# Point defects in crystals that contain nitrogen: calculated change in volume per atom and distance to the site's neighbours

This memo reports the change in volume per atom and distance to the site's neighbours of 6 point defects in crystals that contain nitrogen. All values were calculated with PBEsol using VASP.

| crystal | crystal structure | defect | change in volume (%) | mean distance to neighbours (Å) |
|---|---|---|---|---|
| NaNO3 | R-3c | Ge-doped, cell of 30 atoms | 4.44 | 1.70 |
| ZnSiN2 | R3m | C-doped, −1.2% biaxial strain in the (0001) plane, cell of 28 atoms | 0.63 | 1.73 |
| ScAl2N3 | Cm | 16.7% C | 3.00 | 2.07 |
| ZrWN2 | P-6 | Hf-doped, cell of 36 atoms | -0.12 | 2.09 |
| ScAlN2 | C2/m | O-doped, cell of 32 atoms | -0.08 | 2.21 |
| HfTi3N4 | R-3m | Pb-doped, cell of 32 atoms | 4.67 | 2.34 |

Comparing change in volume per atom with distance to the site's neighbours across the table does not reveal a consistent trend.